Computed maximum gap near the Fermi level and defect formation energy for a set of gallium vacancies

VASP calculations at the PBE+D3(BJ) level supplied the maximum gap near the Fermi level and defect formation energy of the 9 gallium vacancies collected here.

```
crystal      crystal structure                                                                              defect  max. gap near the Fermi level (eV)  defect formation energy (eV)
Ga3InTe4                  P3m1                                          Ga vacancy (site 2 of 3), cell of 31 atoms                                0.30                         1.794
Ga2In2Se3S                P3m1                                          Ga vacancy (site 2 of 2), cell of 31 atoms                                0.36                         2.300
GaSe                       R3m  Ga vacancy (site 2 of 2), −1% biaxial strain in the (0001) plane, cell of 27 atoms                                1.15                         2.377
Ga4Te3S                   P3m1  Ga vacancy (site 1 of 4), −2% biaxial strain in the (0001) plane, cell of 31 atoms                                0.26                         1.657
Ga2In2TeSe3               P3m1  Ga vacancy (site 2 of 2), −3% biaxial strain in the (0001) plane, cell of 31 atoms                                0.33                         1.727
GaTe                      C2/m                                          Ga vacancy (site 1 of 3), cell of 35 atoms                                0.22                         1.686
GaInSeS                  P-3m1                                                        Ga vacancy, cell of 31 atoms                                0.33                         2.440
Ga8Se7S                     P1                                          Ga vacancy (site 7 of 8), cell of 31 atoms                                0.86                         2.294
Ga3InSe4                  P3m1                                          Ga vacancy (site 2 of 3), cell of 31 atoms                                0.45                         2.281
```

Of all the crystals listed, the Ga vacancy in GaInSeS has the highest defect formation energy (2.440 eV) and the Ga vacancy in Ga4Te3S the lowest defect formation energy (1.657 eV). As a rule, though not without exceptions, the maximum gap near the Fermi level is larger where the defect formation energy is higher.

One pair that goes against it is the Ga vacancy in GaInSeS and the Ga vacancy in Ga8Se7S. Although the Ga vacancy in GaInSeS has the higher defect formation energy, 2.440 eV compared with 2.294 eV, its maximum gap near the Fermi level of 0.33 eV is smaller than the 0.86 eV of the Ga vacancy in Ga8Se7S. Splitting the table helps: the 4 entries that contain tellurium average 1.716 eV in defect formation energy, the remaining ones 2.338 eV. All defects here carry no charge. Their energies assume that atoms are exchanged with the pure elements.